We calculated the net spin moment per atom and formation energy of 19 crystals of space group C2/m that contain iron with PBEsol in Quantum ESPRESSO. The table reports the results.

```
crystal,net moment per atom (μB),formation energy (eV/atom)
Cr3Fe4,1.1,0.0727
Mn2Fe3,1.6,0.0710
MnFe2Co2,2.1,0.0556
Fe3Ni2,1.8,0.0225
Fe3Ni2Pd,1.6,0.0196
Fe5Co2,2.3,0.0009
Fe3Ni8Ru,1.2,-0.0215
Fe9CoPt2,2.2,-0.0301
FeCo3Ni3Pt,1.3,-0.0314
FeNi3,1.1,-0.0342
Fe3Ni8Rh,1.2,-0.0750
Li2FeSe3,0.3,-0.6756
Li2FeS3,0.3,-0.8375
FeRuBi2O6,0.5,-0.9953
Fe2Sb2O7,0.8,-1.1058
NaFeO2,0.0,-1.4400
LiFeS2O8,0.4,-1.5621
V2FeO6,0.4,-2.0984
La2FeCoO6,0.4,-2.4344
```

Crystals with a higher formation energy tend to have a larger net spin moment per atom as well. Cr3Fe4 and Fe9CoPt2 form an exception. The formation energy of Cr3Fe4 (0.0727 eV/atom) is higher than that of Fe9CoPt2 (−0.0301 eV/atom). Even so, the net spin moment per atom of Cr3Fe4 (1.1 μB) is smaller than that of Fe9CoPt2 (2.2 μB). A mean formation energy of −1.6060 eV/atom holds for the 6 crystals that contain oxygen. The rest have a mean of −0.1125 eV/atom. At 0.0727 eV/atom, the formation energy of Cr3Fe4 is the highest in the table. At the other end stands La2FeCoO6, with −2.4344 eV/atom.

Whether each of these crystals can actually be made is not settled by such calculations. Some are known only on paper.